# Results for selenium-doped crystals: calculated maximum atomic spin moment and gap between filled and empty levels

The 17 selenium-doped crystals considered here were each calculated with PBEsol, using the unnamed plane-wave code, and their maximum atomic spin moment and gap between filled and empty levels are collected in the table.

```
crystal       crystal structure                                                             defect  max. spin moment of an atom (μB)  gap between filled and empty levels (eV)
Ba2LaRuO6                   R-3                                         Se-doped, cell of 30 atoms                              1.64                                       0.0
MgSiN2                   Pna2_1                                         Se-doped, cell of 32 atoms                              0.09                                       0.3
TlAg2I3                    Cmcm                                         Se-doped, cell of 24 atoms                              0.25                                       0.2
GaN                    wurtzite                                         Se-doped, cell of 36 atoms                              0.31                                       0.1
AgBC4N4                   P-43m                                         Se-doped, cell of 40 atoms                              0.33                                       0.0
MgO                   rock salt                                         Se-doped, cell of 54 atoms                              0.65                                       0.7
Cs2PtIBr3                  Amm2                                         Se-doped, cell of 28 atoms                              0.29                                       0.1
LuYO2F2                     R3m                                         Se-doped, cell of 24 atoms                              0.56                                       0.0
LiH3C3N3ClO3                R3m                                         Se-doped, cell of 56 atoms                              0.41                                       0.2
LiTaO3                      R3c                                         Se-doped, cell of 40 atoms                              0.34                                       0.0
LiNbO3                      R3c                                         Se-doped, cell of 40 atoms                              0.13                                       0.0
K2PtCl4                  P4/mmm                                         Se-doped, cell of 28 atoms                              0.28                                       0.2
GaP                    wurtzite                                         Se-doped, cell of 48 atoms                              0.17                                       0.0
Rb3Cr2Cl9              P6_3/mmc                                         Se-doped, cell of 28 atoms                              2.55                                       0.3
FeAsS                    P2_1/c                                         Se-doped, cell of 36 atoms                              0.17                                       0.0
ZnCN2                     I-42d                                         Se-doped, cell of 32 atoms                              0.16                                       0.7
KCl                        Immm  Se-doped, −1% biaxial strain in the (110) plane, cell of 32 atoms                              0.69                                       0.2
```

The maximum atomic spin moment ranges from 0.09 μB for Se-doped MgSiN2 to 2.55 μB for Se-doped Rb3Cr2Cl9. For the crystals listed, gap between filled and empty levels and maximum atomic spin moment appear to be unrelated, at least in any clear way.